Results for films that contain silicon: minimum direct gap, ionisation energy and electron affinity

This table lists the minimum direct gap, ionisation energy and electron affinity of 10 films that contain silicon, as calculated with WC in SIESTA 5.4.2. All calculations start from structures relaxed with PBE.

```
crystal          crystal structure              film  minimum direct gap (eV)  ionisation energy (eV)  electron affinity (eV)
LaSi(010)                     Pnma             4.0 Å                      0.3                   2.169                    1.95
SiC(11-20)                wurtzite   7.7 Å, H-capped                      3.0                   5.160                    2.18
BaAl2Si2(010)                 Pnma             8.5 Å                      0.5                   3.378                    2.96
SiGe3Sn2(11-20)               P3m1   4.2 Å, H-capped                      2.0                   4.945                    3.21
Si5Ge(11-20)                  P3m1   5.9 Å, H-capped                      1.4                   4.772                    3.33
TiSiC2(11-20)                 P3m1             8.0 Å                      0.8                   4.239                    3.50
Si2Sn(010)                    Imm2  18.6 Å, H-capped                      0.5                   4.366                    3.92
SiSe2(110)                   I-42d             8.5 Å                      1.9                   6.108                    4.22
LaNbSi2O8(100)               I-4m2            10.4 Å                      2.4                   6.905                    4.59
SiGeO4(100)                   Cmmm             6.1 Å                      2.9                   8.175                    5.23
```

- The table shows a tendency for a higher ionisation energy to go along with a larger minimum direct gap.
- Compared with SiC(11-20), LaNbSi2O8(100) has the higher ionisation energy (6.905 eV against 5.160 eV), yet its minimum direct gap, at 2.4 eV against 3.0 eV, is smaller.
- Of all entries, SiGeO4(100) has the highest ionisation energy, at 8.175 eV, and LaSi(010) the lowest, at 2.169 eV.